Listed are 12 crystals of three elements together with their Poisson's ratio, bulk modulus and longitudinal speed of sound. The values were calculated in VASP with PBEsol.

```
crystal           Poisson's ratio  bulk modulus (GPa)  longitudinal speed of sound (km/s)
LiAg5I6 (P31m)              0.404               28.39                                2.58
Pb5Te4Se (R-3m)             0.252               46.48                                3.16
Mg3Se2S (I-4m2)             0.359               51.29                                4.98
NaScF4 (R-3m)               0.282               66.49                                5.82
Y2ZnHg (Heusler)            0.308               71.21                                3.79
Si4GeSn (I-4m2)             0.233               77.45                                6.23
AlGaS3 (R32)                0.306               98.77                                6.56
TiAlCo (I4mm)               0.291              154.62                                6.75
Mg2NiO3 (Immm)              0.238              179.07                                8.37
V2Cd2O7 (Fd-3m)             0.293              188.67                                7.20
Al4PN3 (Pm-3m)              0.175              190.46                               10.54
VWSi4 (Cmmm)                0.177              204.81                                7.64
```

The highest bulk modulus in the table belongs to VWSi4 (204.81 GPa), the lowest to LiAg5I6 (28.39 GPa). Crystals with a higher bulk modulus tend, on the whole, to have a higher longitudinal speed of sound as well. Y2ZnHg and Mg3Se2S illustrate that the relation is not strict: Y2ZnHg has the higher bulk modulus of the two (71.21 GPa against 51.29 GPa), yet the lower longitudinal speed of sound (3.79 km/s against 4.98 km/s). For V2Cd2O7 and Al4PN3 the bulk modulus is nearly identical (188.67 GPa and 190.46 GPa), while the longitudinal speed of sound differs noticeably (7.20 km/s and 10.54 km/s).